Minimum direct gap and effective electron mass of crystals of space group C2

r2SCAN calculations in the unnamed code supplied the minimum direct gap and effective electron mass of the 9 crystals of space group C2 in the following table. Structural relaxation preceded these calculations and was done with PBEsol. The mean atomic mass is not a calculated result. It follows directly from the chemical formula.

| crystal | minimum direct gap (eV) | mean atomic mass (u) | electron mass (mₑ) |
|---|---|---|---|
| Zn5Te2S3 | 2.13 | 68 | 0.16 |
| RbCuH2O2 | 2.82 | 31 | 0.78 |
| CsCuH2O2 | 2.92 | 38 | 0.69 |
| V2ZnO6 | 2.95 | 29 | 3.72 |
| Ge3CO8 | 4.12 | 30 | 0.49 |
| Y2TaNbO8 | 4.40 | 48 | 3.53 |
| Ge2CO6 | 4.50 | 28 | 0.52 |
| LiAsP3HO10 | 5.01 | 21 | 0.85 |
| SiC3O8 | 7.64 | 16 | 2.30 |

The mean atomic mass and the minimum direct gap broadly run against each other: crystals whose mean atomic mass is higher mostly have a smaller minimum direct gap. The tendency fails for Y2TaNbO8 relative to RbCuH2O2: the mean atomic mass is higher for Y2TaNbO8 (48 u, as against 31 u), whereas the minimum direct gap is larger (4.40 eV, as against 2.82 eV).